Here are 11 crystals that contain oxygen with their minimum direct gaps. The values come from PBE+D3(BJ) calculations run in Quantum ESPRESSO 7.5. Structural relaxation was done separately, with PBEsol, before any of these values were calculated. The mean atomic mass doesn't come out of the calculations at all. It is fixed by the formula.

| crystal | structure | minimum direct gap (eV) | mean atomic mass (u) |
|---|---|---|---|
| Mg2SiO4 | spinel | 5.1 | 20.1 |
| AlInCdO4 | R3m | 1.2 | 45.5 |
| GeO2 | rutile | 1.7 | 34.9 |
| GeO2 | C222_1 | 3.5 | 34.9 |
| AlGaO3 | R3c | 4.1 | 28.9 |
| ZnO | wurtzite | 0.8 | 40.7 |
| SiO2 | P3_121 | 6.0 | 20.0 |
| Si3GeO8 | C2 | 4.9 | 23.7 |
| AlPO4 | I-4 | 5.8 | 20.3 |
| SiO2 | C222_1 | 5.7 | 20.0 |
| CuBiC2O6 | R-3 | 1.1 | 39.3 |

There is a general tendency for the mean atomic mass to be lower where the minimum direct gap is larger, with some exceptions. One exception is AlInCdO4 compared with ZnO: the minimum direct gap of AlInCdO4 is larger (1.2 eV against 0.8 eV), but its mean atomic mass is higher, at 45.5 u against 40.7 u.

The 4 crystals that contain silicon have a mean minimum direct gap of 5.4 eV. The rest come to 2.6 eV. Of all the crystals listed, SiO2 (P3_121) has the largest minimum direct gap and ZnO the smallest minimum direct gap: 6.0 eV and 0.8 eV, respectively.